# Calculated maximum zone-centre phonon frequency without LO shift, density and minimum optical phonon frequency for crystals of space group I4/mmm that contain sulfur

The table below lists maximum zone-centre phonon frequency without LO shift, density and minimum optical phonon frequency for 8 crystals of space group I4/mmm that contain sulfur. All values were calculated with PBEsol in GPAW.

```
crystal,"max. phonon at Γ, no LO shift (cm⁻¹)",density (g/cm³),min. optical phonon at Γ (cm⁻¹)
Li6SeS2,479.6,2.1,117.4
BaCu2S2,298.2,5.9,76.5
MgPb2SeS2,267.1,6.7,36.6
Na6SeS2,257.5,2.2,80.3
Ga3SbS4,199.5,5.0,68.9
Ge3SeS2,197.2,5.0,-89.9
Pb3SeS2,184.2,8.0,27.5
SnPb2SeS2,166.6,7.3,32.9
```

For density, Pb3SeS2 is at the top with 8.0 g/cm³. Li6SeS2 is at the bottom with 2.1 g/cm³. Minimum optical phonon frequency and density mostly move in opposite directions. Where the minimum optical phonon frequency is higher, the density is usually lower. MgPb2SeS2 and Ge3SeS2 go against this. MgPb2SeS2 has the higher minimum optical phonon frequency, 36.6 cm⁻¹ against -89.9 cm⁻¹. Yet its density is higher, 6.7 g/cm³ against 5.0 g/cm³. A phonon frequency below zero in the table is really an imaginary frequency. That means the structure would not stay in this form.